Elastic constant C12, transverse speed of sound, formation energy and lattice parameter a of crystals with the Heusler structure that contain ruthenium

Calculations with MACE-MPA-0 in MACE 0.3.16 give the elastic constant C12, transverse speed of sound, formation energy and lattice parameter a shown here. The set holds 6 crystals with the Heusler structure that contain ruthenium.

```
crystal  C12 (GPa)  transverse speed of sound (km/s)  formation energy (eV/atom)  a (Å)
TaAlRu2     200.65                               3.5                      −0.729   6.18
TiNbRu2     175.55                               2.3                      −0.472   6.25
AlRu2Mo     250.02                               2.8                      −0.297   6.11
CuRu2Sn     148.45                               2.6                       0.092   6.22
LiCrRu2     119.55                               2.8                       0.109   5.82
RuWGe2      159.05                               1.8                       0.171   6.17
```

- The highest formation energy belongs to RuWGe2 (0.171 eV/atom). The lowest formation energy belongs to TaAlRu2 (−0.729 eV/atom).
- As a rule, a higher elastic constant C12 goes with a lower formation energy. Some crystals may not follow it.
- Not every crystal fits. AlRu2Mo has a higher elastic constant C12 than TaAlRu2 (250.02 GPa against 200.65 GPa), but a higher formation energy (−0.297 eV/atom against −0.729 eV/atom).